# Band gap, ionisation energy and electron affinity of films that contain nitrogen

For 14 films that contain nitrogen, the table gives the band gap, ionisation energy and electron affinity as calculated with HSE06@PBE in GPAW. Before these calculations, the structures had been relaxed with another method, PBEsol.

| crystal | crystal structure | film | band gap (eV) | ionisation energy (eV) | electron affinity (eV) |
|---|---|---|---|---|---|
| Si2CN4(100) | Aea2 | 13.8 Å | 5.155 | 7.5 | 2.31 |
| Al2B3N5(100) | C2 | 6.3 Å | 4.700 | 6.6 | 1.92 |
| SiGeN2O(100) | P2_1 | 9.6 Å | 4.406 | 7.7 | 3.33 |
| Al2GaN3(11-20) | P3m1 | 9.4 Å | 3.513 | 6.6 | 3.07 |
| Ge2N2O(010) | Cc | 10.8 Å | 3.248 | 7.5 | 4.29 |
| GaN(10-10) | wurtzite | 5.5 Å | 3.099 | 6.6 | 3.52 |
| Ga5InN6(10-10) | P31m | 9.7 Å | 2.640 | 6.8 | 4.14 |
| Y2AlInN4(11-20) | P3m1 | 7.2 Å | 2.228 | 4.5 | 2.32 |
| Si6Sb2N4O3(010) | – | 8 Å, Sb at the surface | 2.183 | 4.5 | 2.36 |
| NbNO(010) | P2_1/c | 7.5 Å | 1.936 | 3.8 | 1.91 |
| Ca3BN3(110) | P4/mmm | 7.5 Å | 1.809 | 3.6 | 1.78 |
| NaSnN(11-20) | P6_3mc | 6.6 Å | 1.366 | 3.9 | 2.53 |
| BC2N(110) | P222_1 | 7.7 Å | 1.283 | 5.6 | 4.33 |
| GaIn3N4(10-10) | – | 12 Å, Ga at the surface | 0.885 | 6.1 | 5.23 |

Si2CN4(100) has the largest band gap in the table, 5.155 eV, and GaIn3N4(10-10) the smallest, 0.885 eV. On the whole, the ionisation energy is higher where the band gap is larger. Against this tendency, NbNO(010) has a larger band gap than GaIn3N4(10-10) (1.936 eV against 0.885 eV) and still a lower ionisation energy (3.8 eV against 6.1 eV).